## Formation energy, mean nearest-neighbour distance and density across crystals that contain oxygen

Using SevenNet 0.13.0 and SevenNet-0, the formation energy, mean nearest-neighbour distance and density were calculated for 6 crystals that contain oxygen, as listed in the table below.

```json
[
  {"crystal": "PbO2", "structure": "rutile", "formation energy (eV/atom)": -0.864, "mean nearest-neighbour distance (Å)": 2.203, "density (g/cm³)": 9.0},
  {"crystal": "MgCO3", "structure": "Pnma", "formation energy (eV/atom)": -2.059, "mean nearest-neighbour distance (Å)": 1.459, "density (g/cm³)": 2.8},
  {"crystal": "ZrHfTi2O8", "structure": "Imm2", "formation energy (eV/atom)": -3.234, "mean nearest-neighbour distance (Å)": 1.984, "density (g/cm³)": 5.8},
  {"crystal": "LuAlGa2O6", "structure": "R3", "formation energy (eV/atom)": -2.575, "mean nearest-neighbour distance (Å)": 1.948, "density (g/cm³)": 6.9},
  {"crystal": "Zn2PHO5", "structure": "P-1", "formation energy (eV/atom)": -1.784, "mean nearest-neighbour distance (Å)": 1.527, "density (g/cm³)": 4.0},
  {"crystal": "Pb3BPO3", "structure": "P6_3/mmc", "formation energy (eV/atom)": -1.149, "mean nearest-neighbour distance (Å)": 2.064, "density (g/cm³)": 7.9}
]
```

PbO2 has the highest density in the table, at 9.0 g/cm³, and MgCO3 the lowest, at 2.8 g/cm³. As a rule, the mean nearest-neighbour distance and the density go up together here, though not in every case. ZrHfTi2O8 does not fit this tendency. Its mean nearest-neighbour distance is larger than that of LuAlGa2O6 (1.984 Å against 1.948 Å), yet its density is lower (5.8 g/cm³ against 6.9 g/cm³).